For 13 zinc-doped crystals that contain selenium, the table gives the change in volume per atom and distance to the site's neighbours. These are calculated values, obtained with Stillinger-Weber in LAMMPS.

| crystal | crystal structure | defect | change in volume (%) | mean distance to neighbours (Å) |
|---|---|---|---|---|
| CdSe | wurtzite | Zn-doped, cell of 36 atoms | -1.055 | 2.502 |
| Cd6SeS5 | Cm | Zn-doped, cell of 36 atoms | -1.114 | 2.435 |
| Cd3TeSe2 | P6_3mc | Zn-doped, cell of 36 atoms | -1.122 | 2.520 |
| Cd2TeSe | P3m1 | Zn-doped, cell of 32 atoms | -1.151 | 2.605 |
| Cd2SeS | P3m1 | Zn-doped, cell of 36 atoms | -1.153 | 2.447 |
| HgCdSe2 | P3m1 | Zn-doped, cell of 32 atoms | -1.180 | 2.506 |
| Cd3TeSeS | P3m1 | Zn-doped, cell of 36 atoms | -1.201 | 2.521 |
| Cd5Te4Se | R3m | Zn-doped, cell of 30 atoms | -1.252 | 2.604 |
| Cd4Se3S | R3m | Zn-doped, cell of 32 atoms | -1.302 | 2.464 |
| Hg2TeSe | R3m | Zn-doped, cell of 28 atoms | -1.306 | 2.595 |
| CdHgSeS | R3m | Zn-doped, cell of 28 atoms | -1.337 | 2.451 |
| Cd3Hg2SeS4 | I-4m2 | Zn-doped, cell of 30 atoms | -1.391 | 2.399 |
| Cd2HgTe2Se | P3m1 | Zn-doped, cell of 24 atoms | -1.505 | 2.616 |

The change in volume per atom is largest for Zn-doped CdSe, at -1.055 %, and smallest for Zn-doped Cd2HgTe2Se, at -1.505 %. We find no clear connection between the change in volume per atom and the distance to the site's neighbours of these crystals. Averaged over the 5 crystals that contain mercury, the change in volume per atom is -1.344 %, compared with -1.169 % for the remaining crystals.